### Calculated maximum shift of a host atom and maximum gap near the Fermi level for point defects in crystals that contain aluminium

Calculations with PBE in VASP 6.6.1 supplied the maximum shift of a host atom and maximum gap near the Fermi level for the 15 point defects in crystals that contain aluminium listed here.

| crystal | crystal structure | defect | max. shift of a host atom (Å) | max. gap near the Fermi level (eV) |
|---|---|---|---|---|
| Sc4AlN5 | R-3m | N vacancy (site 2 of 3), cell of 39 atoms | 0.062 | 0.2 |
| AlInCdO4 | R3m | O vacancy (site 3 of 4), cell of 27 atoms | 0.276 | 0.5 |
| Al3As2P | Imm2 | Li interstitial, cell of 31 atoms | 0.067 | 1.4 |
| AlB5N6 | P31m | B vacancy (site 2 of 2), cell of 35 atoms | 0.179 | 4.1 |
| Al2GaN3 | P3m1 | N vacancy (next to 4 Al), +2% biaxial strain in the (0001) plane, cell of 23 atoms | 0.067 | 1.8 |
| Al2AsP | P-4m2 | P-on-Al antisite, cell of 32 atoms | 0.104 | 0.6 |
| AlGaIn2N4 | Cm | Al-on-In antisite (site 1 of 2), cell of 32 atoms | 0.209 | 0.8 |
| YScAlN3 | P3m1 | Y-on-Sc antisite, cell of 24 atoms | 0.082 | 0.4 |
| Al6As5P | Cm | As vacancy (site 3 of 5), cell of 23 atoms | 0.498 | 0.2 |
| AlIn7N8 | P-42m | N vacancy (next to 1 Al), cell of 31 atoms | 0.369 | 0.8 |
| Al2SeS | Pmn2_1 | Se-on-S antisite, cell of 32 atoms | 0.108 | 1.8 |
| AlGaO3 | R32 | Al vacancy, cell of 39 atoms | 0.242 | 3.5 |
| Mg3Al2N4 | C2/c | Al-on-Mg antisite (6-fold site), cell of 36 atoms | 0.172 | 2.4 |
| AlN | wurtzite | O interstitial, cell of 37 atoms | 0.545 | 3.8 |
| ScAlCu2O4 | P-3m1 | O vacancy (next to 1 Cu and 3 Sc), cell of 31 atoms | 0.341 | 1.1 |

Separating out the 3 crystals that contain scandium gives an average maximum gap near the Fermi level of 0.6 eV for this group and 1.8 eV for all others. In this table, the maximum shift of a host atom and the maximum gap near the Fermi level show no clear relation to each other.